We report here the phonon-limited resistivity at 300 K and Debye temperature of 6 crystals of space group Cmm2, each calculated with PBEsol in the unnamed code.

| crystal | resistivity from phonons at 300 K (μΩ cm) | elastic Debye temperature (K) |
|---|---|---|
| TaWMo2 | 5 | 381.9 |
| TaNbMo2 | 7 | 352.8 |
| TaNbW2 | 8 | 316.1 |
| TiTaMo2 | 23 | 343.3 |
| TiTaW2 | 26 | 294.0 |
| TiNbSiGe | 43 | 429.5 |

Among the crystals listed, the highest Debye temperature is found for TiNbSiGe, at 429.5 K, while TiTaW2 has the lowest, at 294.0 K. For these crystals, knowing the Debye temperature gives little indication of the phonon-limited resistivity at 300 K. A mean Debye temperature of 330.7 K is found for the 3 crystals that contain tungsten, and one of 375.2 K for all others.